**Change in volume per atom and distance to the site's neighbours in a set of point defects in crystals that contain oxygen**

Here I have collected change in volume per atom and distance to the site's neighbours for 11 point defects in crystals that contain oxygen. All values were calculated with SevenNet-l3i5+D3(BJ), using SevenNet 0.13.0.

\begin{tabular}{lrrrr}
\hline
crystal & crystal structure & defect & change in volume (\%) & mean distance to neighbours (Å) \\
\hline
ZrO2 & Pca2\_1 & 12.5\% Nb & -1.3 & 2.12 \\
Sr2ZrTiO6 & I4/m & Ca-doped, cell of 40 atoms & -0.7 & 2.83 \\
CdO & P4\_2/mnm & In-doped, cell of 32 atoms & -0.2 & 2.10 \\
BaTiO3 & Amm2 & N-doped, cell of 30 atoms & 0.2 & 1.96 \\
YTaO4 & P2/c & 6.25\% N & 0.4 & 1.88 \\
LiLa4AuO8 & Cmmm & Sr-doped, cell of 28 atoms & 0.6 & 2.48 \\
MgVO3 & Cmcm & S-doped, cell of 40 atoms & 1.9 & 2.03 \\
CsHSO4 & P2\_1/c & F-doped, cell of 28 atoms & 3.1 & 1.72 \\
Ga4GeO8 & C2/m & Hg-doped, cell of 26 atoms & 4.7 & 2.22 \\
ScAlO3 & R3c & Cd-doped, cell of 40 atoms & 4.8 & 2.22 \\
GeO2 & P4\_2/mnm & Bi-doped, cell of 24 atoms & 7.3 & 2.14 \\
\hline
\end{tabular}

Across these crystals, the distance to the site's neighbours does not follow the change in volume per atom in any obvious way. The largest distance to the site's neighbours in the table belongs to Ca-doped Sr2ZrTiO6 (2.83 Å), the smallest to F-doped CsHSO4 (1.72 Å).